Films with (010) faces: ionisation energy and mean nearest-neighbour distance

The table below lists the ionisation energy and mean nearest-neighbour distance of 11 films with (010) faces, all calculated at the PBEsol level with GPAW 26.7.0.

```
crystal         crystal structure                     film  ionisation energy (eV)  mean nearest-neighbour distance (Å)
BiF3(010)                    Pnma                    3.6 Å                    8.22                               2.1786
HfSnO4(010)                  Cmmm                   10.2 Å                    7.00                               2.0225
ZnCdSnO4(010)                   –  10 Å, Zn at the surface                    6.77                               2.0361
Ta2O5(010)                   Pmmn                   19.5 Å                    5.64                               1.9283
Ga4Se5S(010)                    –   12 Å, S at the surface                    5.46                               2.3456
Cu2SnS3(010)                   Cc                   17.1 Å                    4.97                               2.2872
PdSeS(010)             P2_12_12_1                    8.6 Å                    4.84                               2.2650
In3SbAsP(010)                Imm2                    6.5 Å                    4.71                               2.6222
Ge4Te2SeS(010)                 Cm                    8.0 Å                    4.71                               2.5692
GeSnTe2(010)                   Cm                    8.6 Å                    4.53                               2.8206
RbBSe3(010)                P2_1/c                   18.4 Å                    3.78                               2.3283
```

In most cases, the crystal with the higher ionisation energy of a given pair is the one with the smaller mean nearest-neighbour distance. The tendency does not hold for BiF3(010) and Ta2O5(010). Although the ionisation energy of BiF3(010) is higher (8.22 eV as against 5.64 eV), its mean nearest-neighbour distance of 2.1786 Å is larger than the 1.9283 Å of Ta2O5(010). A similar departure is seen for In3SbAsP(010) relative to RbBSe3(010): with an ionisation energy of 4.71 eV against 3.78 eV, In3SbAsP(010) has the higher value, and yet its mean nearest-neighbour distance is larger, 2.6222 Å compared with 2.3283 Å for RbBSe3(010). For the other crystals the mean ionisation energy is 5.15 eV, while for the 3 that contain oxygen it is 6.47 eV.